## Crystals of space group I4/mmm and their mean nearest-neighbour distance and minimum optical phonon frequency

The table holds calculated mean nearest-neighbour distance and minimum optical phonon frequency. It covers 10 crystals of space group I4/mmm. The calculations used PBEsol in VASP. The mean atomic mass is taken directly from the formula.

| crystal | mean nearest-neighbour distance (Å) | min. optical phonon at Γ (cm⁻¹) | mean atomic mass (u) |
|---|---|---|---|
| MgZr3 | 3.101 | 110 | 74.49 |
| Sn4PbS5 | 2.841 | 28 | 84.23 |
| Al2Ga | 2.834 | 84 | 41.23 |
| Li3Al | 2.825 | 188 | 11.95 |
| MgAu2 | 2.803 | 88 | 139.41 |
| CeAl4 | 2.688 | 114 | 49.61 |
| PdIr2 | 2.667 | 128 | 163.62 |
| Cu3Pd | 2.574 | 153 | 74.26 |
| Mg3Zn2S5 | 2.542 | 31 | 36.40 |
| NiPd2Si6 | 2.415 | 71 | 48.89 |

Of all entries, Li3Al has the highest minimum optical phonon frequency: 188 cm⁻¹. At the other end is Sn4PbS5, with 28 cm⁻¹. Sorting by mean atomic mass gives no clear order in the minimum optical phonon frequency.